### Computed maximum atomic spin moment, mean nearest-neighbour distance and formation energy of crystals that contain lithium

We ran PBEsol calculations in the unnamed code on 7 crystals that contain lithium, and the table shows the resulting maximum atomic spin moment, mean nearest-neighbour distance and formation energy.

| crystal | max. spin moment of an atom (μB) | mean nearest-neighbour distance (Å) | formation energy (eV/atom) |
|---|---|---|---|
| NaLiCr2F8 (Immm) | 2.3 | 1.93 | -2.6910 |
| Cs4NaLiCo2F12 (R3m) | 3.0 | 2.18 | -2.4470 |
| LiNbCrO4 (P4_322) | 2.6 | 1.94 | -2.1862 |
| LiVMnO4 (Cmcm) | 3.8 | 1.80 | -2.1377 |
| Li2NiCl4 (Cmmm) | 1.5 | 2.41 | -1.3600 |
| LiVS2 (R-3m) | 1.2 | 2.42 | -1.1450 |
| Li4In2CoAu (R3m) | 0.5 | 2.64 | -0.2459 |

The largest maximum atomic spin moment in the table belongs to LiVMnO4 (3.8 μB), and the smallest to Li4In2CoAu (0.5 μB). As a rule of thumb for this table, a larger maximum atomic spin moment goes along with a smaller mean nearest-neighbour distance, though not in every case. Cs4NaLiCo2F12 and NaLiCr2F8 break the pattern: Cs4NaLiCo2F12 has the larger maximum atomic spin moment of the two (3.0 μB versus 2.3 μB), and still its mean nearest-neighbour distance (2.18 Å) is larger than that of NaLiCr2F8 (1.93 Å).

The calculations cannot confirm that all of these crystals can be produced, and some of them have so far existed only on paper.